### Table of density and maximum atomic spin moment for crystals of four elements

The table lists the density and maximum atomic spin moment of 12 crystals of four elements. All values were calculated with LDA in the unnamed code.

| crystal | structure | density (g/cm³) | max. spin moment of an atom (μB) |
|---|---|---|---|
| CsTiSeS | Pmm2 | 3.90 | 0.6 |
| LiMoPO5 | Pnma | 4.13 | 0.8 |
| RbVMnO6 | Imma | 4.29 | 0.8 |
| YFe2CoH6 | Amm2 | 6.33 | 1.4 |
| Sr3MgIrO6 | R-3c | 6.76 | 0.3 |
| BaEuTi2O6 | I-42m | 6.81 | 6.5 |
| Sr2RuPbO6 | P4/mmm | 7.26 | 1.1 |
| La4Mn7CoGe4 | R3m | 7.38 | 0.9 |
| ErV2CoH6 | Amm2 | 7.50 | 2.5 |
| GaFe2BiO6 | R3 | 7.83 | 3.3 |
| MnFe3NiPt | P3m1 | 11.60 | 2.3 |
| Fe2CoNi5Pt4 | Pmm2 | 14.44 | 2.8 |

The density and the maximum atomic spin moment tend to rise together. A crystal with a higher density usually has a larger maximum atomic spin moment too. MnFe3NiPt and BaEuTi2O6 go against this trend. The density of MnFe3NiPt is higher (11.60 g/cm³ against 6.81 g/cm³). But its maximum atomic spin moment is smaller (2.3 μB against 6.5 μB). Sr3MgIrO6 and LiMoPO5 do not follow the trend either. The maximum atomic spin moment of Sr3MgIrO6 (0.3 μB) is smaller than the maximum atomic spin moment of LiMoPO5 (0.8 μB). This is even though the density of Sr3MgIrO6 (6.76 g/cm³) is higher than that of LiMoPO5 (4.13 g/cm³). Fe2CoNi5Pt4 has the highest density in the table, at 14.44 g/cm³. CsTiSeS has the lowest density, at 3.90 g/cm³.